# Values of electron affinity and mean nearest-neighbour distance across films with (001) faces

For this entry we calculated the electron affinity and mean nearest-neighbour distance of 9 films with (001) faces, using PBEsol as implemented in VASP 6.6.1.

| crystal | crystal structure | film | electron affinity (eV) | mean nearest-neighbour distance (Å) |
|---|---|---|---|---|
| Hf2SO3(001) | – | 10 Å, S at the surface | 4.253 | 2.114 |
| TiGeO4(001) | P-42_1m | 17.6 Å | 4.287 | 1.873 |
| SnF2(001) | P4_12_12 | 8.2 Å | 2.187 | 2.087 |
| SiO2(001) | rutile | 12.1 Å | 4.166 | 1.726 |
| InAs(001) | Pa-3 | 11.1 Å | 4.413 | 2.601 |
| PbO2(001) | rutile | 3.4 Å | 6.709 | 2.087 |
| PbSe(001) | – | 9 Å, Pb at the surface | 3.816 | 2.955 |
| HfO2(001) | P4_2/mnm | 8.0 Å | 1.989 | 1.987 |
| KF(001) | rock salt | 15.9 Å | 0.691 | 2.640 |

No crystal in the table has a mean nearest-neighbour distance above that of PbSe(001) (2.955 Å) or below that of SiO2(001) (1.726 Å). Knowing the mean nearest-neighbour distance of a crystal here does not tell you much about its electron affinity. The mean nearest-neighbour distance barely differs between InAs(001) (2.601 Å) and KF(001) (2.640 Å). The electron affinity does: 4.413 eV against 0.691 eV.